**Maximum gap near the Fermi level and maximum atomic spin moment of point defects in crystals that contain arsenic**

PBEsol calculations in GPAW supply the maximum gap near the Fermi level and maximum atomic spin moment for the 11 point defects in crystals that contain arsenic of this table.

```
crystal,crystal structure,defect,max. gap near the Fermi level (eV),max. spin moment of an atom (μB)
GeAsSe,–,"Ga-doped, sheet, cell of 24 atoms",1.740,0.049
CdAs2O6,P-31m,"Si-doped, cell of 27 atoms",2.298,0.062
Al3AsP2,C222,"As-on-Al antisite (next to 2 As and 2 P), cell of 24 atoms",0.275,0.008
SrAs2O6,P-31m,"Sn-doped, cell of 27 atoms",3.300,0.049
MgSiAs2,I-42d,"Si-on-As antisite, cell of 32 atoms",0.696,0.167
K4Na4AsPCl2,Pm,"Na vacancy (next to 3 Cl and 1 P), cell of 23 atoms",0.310,0.098
BiAsO4,P2_1/c,"H interstitial, cell of 25 atoms",1.484,0.195
NaAs3H2O9,P-1,"H vacancy (site 2 of 2), cell of 29 atoms",2.704,0.294
Al6As5P,P3m1,"Al vacancy (site 6 of 6), cell of 47 atoms",0.811,0.175
ScAsO4,I4_1/amd,"H interstitial, cell of 37 atoms",1.917,0.203
B3SbAs2,P3m1,"As vacancy (site 1 of 2), cell of 23 atoms",0.576,0.124
```

The maximum gap near the Fermi level and the maximum atomic spin moment vary here without a clear connection. Of the crystals listed, the H vacancy in NaAs3H2O9 has the largest maximum atomic spin moment, at 0.294 μB, and the As-on-Al antisite in Al3AsP2 the smallest, at 0.008 μB.